Table of mean nearest-neighbour distance and surface energy for films that contain copper

For 15 films that contain copper, the table gives the mean nearest-neighbour distance and surface energy as calculated in UPET 0.3.1 at the PET-MAD-S 1.6 level.

| crystal | crystal structure | film | mean nearest-neighbour distance (Å) | surface energy (J/m²) |
|---|---|---|---|---|
| Cu2AgSn(100) | Pmmn | 4.4 Å | 2.625 | 0.901 |
| CuPtSn2(10-10) | P-3m1 | 10.6 Å | 2.633 | 0.950 |
| LaAl3Cu(100) | I4mm | 8.5 Å | 2.599 | 1.315 |
| AlCu(11-20) | R-3m | 8.3 Å | 2.526 | 1.388 |
| CuAu(110) | P4/mmm | 8.0 Å | 2.660 | 1.315 |
| ZnCuS2(11-20) | P3m1 | 7.5 Å | 2.217 | 0.530 |
| Al2CuAu(001) | P2_1/m | 18.9 Å | 2.489 | 1.450 |
| CuAuSn2(11-20) | P-3m1 | 4.3 Å | 2.599 | 0.763 |
| Al2CuSiN4(11-20) | P-6m2 | 4.7 Å | 1.812 | 2.069 |
| CuSi2N3(110) | Cmc2_1 | 14.2 Å | 1.740 | 1.670 |
| InCuO2(11-20) | P6_3/mmc | 5.0 Å | 1.881 | 1.107 |
| Cu3Pt(111) | Cu3Au type | 6.5 Å | 2.566 | 1.706 |
| MgCuAs(001) | P4/nmm | 6.2 Å | 2.670 | 0.722 |
| InCuSe2(100) | Pmn2_1 | 6.2 Å | 2.425 | 0.384 |
| CuSbS2(100) | Pnma | 9.0 Å | 2.342 | 0.454 |

Of all entries, Al2CuSiN4(11-20) has the highest surface energy (2.069 J/m²) and InCuSe2(100) the lowest surface energy (0.384 J/m²). In this table the mean nearest-neighbour distance and the surface energy show no clear relation. CuAuSn2(11-20) and Cu3Pt(111) have nearly the same mean nearest-neighbour distance, 2.599 Å and 2.566 Å, but clearly different surface energies: 0.763 J/m² and 1.706 J/m². Averaged over the 4 crystals that contain aluminium, the surface energy is 1.555 J/m². For the rest it is 0.955 J/m².